Calculated values of work function and density of states near the Fermi level are given below for 8 films with (110) faces. All were obtained with BLYP using SIESTA. The calculations were performed on structures previously relaxed at the PBE level.

| crystal | crystal structure | film | work function (eV) | DOS within 0.2 eV of the Fermi level (states/eV per atom) |
|---|---|---|---|---|
| Al3NiCuIr(110) | P4mm | 6.3 Å | 4.220 | 0.540 |
| CrCo2Si(110) | Heusler | 6.0 Å | 4.097 | 1.121 |
| Fe2CoPd(110) | P4/mmm | 7.8 Å | 4.043 | 0.885 |
| MnPtSb(110) | half-Heusler | 4.4 Å | 3.928 | 0.670 |
| ScHfCo2(110) | Heusler | 8.9 Å | 3.102 | 0.714 |
| Fe4Co(110) | I4/m | 4.5 Å | 3.331 | 1.169 |
| Al4W(110) | I4/m | 13.9 Å | 3.415 | 0.575 |
| HfTaC2(110) | P4/mmm | 4.6 Å | 2.634 | 0.283 |

The density of states near the Fermi level ranges from 0.283 states/eV per atom for HfTaC2(110) to 1.169 states/eV per atom for Fe4Co(110). For these crystals, the work function cannot be judged from the density of states near the Fermi level, as no clear trend is seen. When the 4 crystals that contain cobalt are taken separately, their mean density of states near the Fermi level is 0.972 states/eV per atom, against 0.517 states/eV per atom for all others.